The table below lists the band gaps of 6 crystals of space group P3m1, as calculated with LDA in GPAW 26.7.0. Prior to these calculations, all structures were relaxed with r2SCAN+D3(BJ). Of the quantities listed, only the mean atomic mass is independent of the calculations, since it is fixed by the formula.

```
crystal,band gap (eV),mean atomic mass (u)
Y2Bi2PCl,0.0,110.37
GaTlS2,0.2,84.56
Mo4Se7S,0.6,80.72
VSnSe2S2,0.0,65.29
Al2SeS,1.2,41.25
GaB2PN2,0.0,25.06
```

Of the crystals in the table, 3 contain selenium. Their mean band gap is 0.6 eV, while that of the remaining crystals is 0.1 eV. The mean atomic mass and the band gap show no discernible correlation here.